The maximum zone-centre phonon frequency without LO shift, volume per atom and elastic constant C33 of 11 crystals that contain silver are given in the table below. None of these values is measured: each was calculated with MACE-MPA-0 in MACE 0.3.16.

```
crystal	structure	max. phonon at Γ, no LO shift (cm⁻¹)	volume per atom (Å³)	C33 (GPa)
Mn3Cu5Ag2	P4/mmm	223.56	14.02	124.3
Cu2AgRu	I-4m2	213.94	14.06	184.3
Al2Cu2Ag2Au3	P3m1	224.97	15.91	164.7
Ag5Pd4Sn3	P3m1	153.31	18.01	131.3
Ga6AgPd	P4/mmm	234.92	18.86	101.0
TiAg2WS6	R3	414.01	19.74	70.3
LaAl3Ag2	P6/mmm	320.18	20.05	169.9
ZrAg2WS6	R3	413.22	20.66	96.6
CdAg2Sn	P3m1	133.06	21.53	59.9
AgGaS2	I-42d	324.78	22.22	66.5
TlAgSe2	P3m1	154.04	30.28	64.8
```

Broadly speaking, the elastic constant C33 falls as the volume per atom rises, though there are some exceptions. LaAl3Ag2 and Mn3Cu5Ag2 are a case where the tendency fails, since LaAl3Ag2 has the larger volume per atom (20.05 Å³ compared with 14.02 Å³) but an elastic constant C33 that is higher (169.9 GPa compared with 124.3 GPa). Averaged over the 3 crystals that contain copper, the elastic constant C33 is 157.8 GPa, compared with 95.0 GPa for the rest. The elastic constant C33 is highest for Cu2AgRu, at 184.3 GPa, and lowest for CdAg2Sn, at 59.9 GPa. TiAg2WS6 and LaAl3Ag2 have almost the same volume per atom (19.74 Å³ and 20.05 Å³), but their elastic constant C33 differs clearly, at 70.3 GPa and 169.9 GPa.